I calculated the maximum atomic spin moment and maximum gap near the Fermi level of 7 point defects in crystals that contain sodium with r2SCAN+rVV10, running VASP 6.6.1, and set out the values in the table below. The atomic positions and cell shapes are those obtained by an earlier relaxation with PBEsol.

| crystal | crystal structure | defect | max. spin moment of an atom (μB) | max. gap near the Fermi level (eV) |
|---|---|---|---|---|
| Na3Li3I2Cl4 | P2/m | Cl vacancy (site 2 of 2), cell of 23 atoms | 0.02 | 1.7 |
| NaH | I4/mmm | Na vacancy, +0.5% biaxial strain in the (001) plane, cell of 31 atoms | 0.04 | 4.2 |
| NaAsF6 | R-3 | Si-doped, cell of 32 atoms | 0.16 | 5.8 |
| NaRhO2 | R-3m | Pt-doped, +0.75% biaxial strain in the (0001) plane, cell of 28 atoms | 0.55 | 1.3 |
| NaCrSe2 | R-3m | Cr vacancy, cell of 27 atoms | 3.02 | 0.9 |
| NaCrS2 | R-3m | Cl-doped, −3% biaxial strain in the (0001) plane, cell of 28 atoms | 3.17 | 1.5 |
| NaMnCl3 | R-3 | Fe-doped, cell of 30 atoms | 4.52 | 1.2 |

I find that maximum gap near the Fermi level and maximum atomic spin moment tend to move in opposite directions: where the maximum gap near the Fermi level is larger, the maximum atomic spin moment is usually smaller. A counterexample: Si-doped NaAsF6 (maximum gap near the Fermi level 5.8 eV, maximum atomic spin moment 0.16 μB) and the Cl vacancy in Na3Li3I2Cl4 (maximum gap near the Fermi level 1.7 eV, maximum atomic spin moment 0.02 μB). The maximum gap near the Fermi level of Si-doped NaAsF6 is larger, yet its maximum atomic spin moment is larger. The largest maximum gap near the Fermi level in the table belongs to Si-doped NaAsF6 and the smallest to the Cr vacancy in NaCrSe2.